**Computed values for films that contain scandium: band gap, ionisation energy and electron affinity**

Each row of the table is one of 9 films that contain scandium. The band gap, ionisation energy and electron affinity are given for each. The calculations used HSEsol and were run in VASP 6.6.1. All structures had already been relaxed with r2SCAN. The calculations here used those structures.

```
crystal	crystal structure	film	band gap (eV)	ionisation energy (eV)	electron affinity (eV)
Sc5GaN6(010)	C2/m	9.4 Å	1.98	4.1	2.11
YSc2InN4(100)	I4/mmm	11.6 Å	1.90	4.3	2.40
Sc2GeTe4(100)	I-4m2	8.7 Å	1.15	5.1	3.96
ScAl2InN4(11-20)	P3m1	6.6 Å	2.64	5.6	2.96
Y2ScAlO6(11-20)	P-6m2	5.3 Å	4.32	5.9	1.56
ScIn2N3(100)	Cmc2_1	16.0 Å	2.16	6.2	4.04
Sc2HfGeO7(010)	Cm	4.4 Å	4.95	6.9	1.92
ScInO3(0001)	R-3	19.1 Å	4.46	7.2	2.79
ScGaO3(001)	Pnma	10.0 Å	4.41	7.5	3.08
```

Which crystal has the highest ionisation energy? It is ScGaO3(001), at 7.5 eV. The lowest belongs to Sc5GaN6(010), at 4.1 eV. The band gap and the ionisation energy tend to rise together in this table. A crystal with a larger band gap will most often have a higher ionisation energy. A few may break the pattern.

The trend does not hold for every pair. Compare Sc5GaN6(010) with Sc2GeTe4(100). The band gap of Sc5GaN6(010) is 1.98 eV, that of Sc2GeTe4(100) is 1.15 eV. But the ionisation energy of Sc5GaN6(010) is lower, at 4.1 eV against 5.1 eV. Now group the crystals. Take the 4 that contain oxygen. Their ionisation energy averages 6.9 eV. For the rest, the average is 5.1 eV.